## Table of work function and energy above the bulk: sheets that contain selenium

Below are 8 sheets that contain selenium. Their work function and energy above the bulk come from PBE+D3(BJ) calculations run in GPAW.

```
crystal            form  work function (eV)  energy above the bulk (J/m²)
HfSnSe2S2      4 layers                5.93                         0.379
Nb3Se2S4       2 layers                5.88                         0.583
Ta2Se3S    single layer                5.50                         0.557
Hf2VSe6        2 layers                5.43                         0.505
Sn2TeSe2S      2 layers                5.35                         0.365
Ta2SnSe6       2 layers                5.17                         0.534
Ta2PdSe6       2 layers                5.11                         0.563
HfNbSe4    single layer                4.97                         0.542
```

The work functions do not follow the energies above the bulk in any clear way in these data.